# A comparison of maximum atomic spin moments across crystals that contain boron

This table collects calculated maximum atomic spin moments for 12 crystals that contain boron. The calculations were carried out in VASP with r2SCAN. All structures had first been relaxed with PBEsol, and these relaxed structures were then used for the calculations. It should be said that the mean atomic mass is taken from the formula and is not an output of the calculations. Calculations of this kind do not show whether all of these crystals can actually be made, and some of them exist only on paper.

```json
[
  {"crystal": "MnB", "structure": "I4_1/amd", "mean atomic mass (u)": 33, "max. spin moment of an atom (μB)": 2.3},
  {"crystal": "Fe3CoB4", "structure": "Pm", "mean atomic mass (u)": 34, "max. spin moment of an atom (μB)": 1.7},
  {"crystal": "FeNiB2", "structure": "Amm2", "mean atomic mass (u)": 34, "max. spin moment of an atom (μB)": 1.5},
  {"crystal": "Fe2CoCuB4", "structure": "Imm2", "mean atomic mass (u)": 35, "max. spin moment of an atom (μB)": 1.2},
  {"crystal": "Fe2B", "structure": "I4/mcm", "mean atomic mass (u)": 41, "max. spin moment of an atom (μB)": 2.3},
  {"crystal": "FeNiB", "structure": "Fmmm", "mean atomic mass (u)": 42, "max. spin moment of an atom (μB)": 2.3},
  {"crystal": "CoNiB", "structure": "Ima2", "mean atomic mass (u)": 43, "max. spin moment of an atom (μB)": 1.3},
  {"crystal": "MnMoB2", "structure": "I-4m2", "mean atomic mass (u)": 43, "max. spin moment of an atom (μB)": 2.2},
  {"crystal": "Mn2GaB", "structure": "Pmn2_1", "mean atomic mass (u)": 48, "max. spin moment of an atom (μB)": 2.7},
  {"crystal": "Y3Ni13B2", "structure": "P6/mmm", "mean atomic mass (u)": 58, "max. spin moment of an atom (μB)": 0.4},
  {"crystal": "La3Fe4Ir4B6", "structure": "Fmm2", "mean atomic mass (u)": 87, "max. spin moment of an atom (μB)": 1.9},
  {"crystal": "MnFeW4B4", "structure": "P4/m", "mean atomic mass (u)": 89, "max. spin moment of an atom (μB)": 2.3}
]
```

For these crystals, the maximum atomic spin moment and the mean atomic mass seem to vary independently of each other. Mn2GaB comes out with the largest maximum atomic spin moment in the table, 2.7 μB, whilst Y3Ni13B2 has the smallest maximum atomic spin moment, 0.4 μB.